# Sheets that contain bismuth: mean nearest-neighbour distance and band gap

Using VASP 6.6.1 and PBE, the mean nearest-neighbour distance and band gap were calculated for 12 sheets that contain bismuth. The results are tabulated below.

| crystal | mean nearest-neighbour distance (Å) | band gap (eV) |
|---|---|---|
| HfBiCl | 2.794 | 0.00 |
| ScBiTe2Se | 2.939 | 1.05 |
| Bi2Sb2Te5S | 2.951 | 0.76 |
| Ge3Bi3SbAs2Se12 | 2.731 | 0.00 |
| BiSbI5Br | 2.993 | 2.33 |
| GaBi3Te3Se3 | 2.831 | 0.55 |
| MnBiSbS4 | 2.661 | 0.65 |
| GeBiSbTeSe3 | 2.872 | 0.93 |
| GeBiSbS4 | 2.554 | 1.01 |
| GeBiAsSe4 | 2.740 | 0.00 |
| Bi3SbS6 | 2.722 | 0.89 |
| GaBiTe2Se | 2.639 | 0.99 |

Comparing the band gap with the mean nearest-neighbour distance across the table reveals no consistent pattern.